## Point defects in crystals that contain tungsten: distance to the site's neighbours, maximum gap near the Fermi level and change in volume per atom

All values in the following table come from PBE+D3(BJ) calculations in GPAW and give the distance to the site's neighbours, maximum gap near the Fermi level and change in volume per atom of 10 point defects in crystals that contain tungsten.

```
crystal     crystal structure                                                               defect  mean distance to neighbours (Å)  max. gap near the Fermi level (eV)  change in volume (%)
W2TeS3                 Pmn2_1                                            P-doped, cell of 24 atoms                           2.4328                                0.49                  −2.5
WMoTeSe3                 P3m1                                                              16.7% P                           2.4293                                0.20                  −1.5
W4SeS7                     Cm                                                              14.3% P                           2.4255                                0.37                  −1.1
WS2                  P6_3/mmc  V-doped, +2.4% biaxial strain in the (0001) plane, cell of 24 atoms                           2.3749                                0.48                  −1.1
WMoSe4                  P-6m2                                           Re-doped, cell of 24 atoms                           2.5169                                0.63                  −1.0
WMo3Se5S3                P3m1                                                             6.67% As                           2.5269                                0.61                  −0.8
W3MoSe4S4               P-6m2                                                              8.33% P                           2.4114                                0.22                  −0.7
WMo3S8                  P-6m2                                           Re-doped, cell of 48 atoms                           2.3920                                0.40                  −0.4
W3MoTe4Se4               Pmm2                                                             12.5% Bi                           2.8655                                0.56                   0.3
WSeS                    P-6m2                                           Cl-doped, cell of 24 atoms                           2.5340                                0.53                   0.3
```

Of all the crystals in the table, Re-doped WMoSe4 has the largest maximum gap near the Fermi level at 0.63 eV, while WMoTeSe3 with 16.7% P has the smallest at 0.20 eV. On the whole, the maximum gap near the Fermi level follows the distance to the site's neighbours: where the distance to the site's neighbours is larger, the maximum gap near the Fermi level tends to be larger too. The tendency does not hold for WMoTeSe3 with 16.7% P and V-doped WS2. Although the distance to the site's neighbours of WMoTeSe3 with 16.7% P is larger (2.4293 Å against 2.3749 Å), its maximum gap near the Fermi level is smaller than that of V-doped WS2 (0.20 eV against 0.48 eV). W3MoTe4Se4 with 12.5% Bi and Re-doped WMoSe4 also go against the tendency. The distance to the site's neighbours of W3MoTe4Se4 with 12.5% Bi is larger at 2.8655 Å, compared with 2.5169 Å for Re-doped WMoSe4, but its maximum gap near the Fermi level is smaller, 0.56 eV against 0.63 eV. Although the distance to the site's neighbours of P-doped W2TeS3 (2.4328 Å) is almost equal to that of WMoTeSe3 with 16.7% P (2.4293 Å), the two crystals differ markedly in maximum gap near the Fermi level: 0.49 eV against 0.20 eV.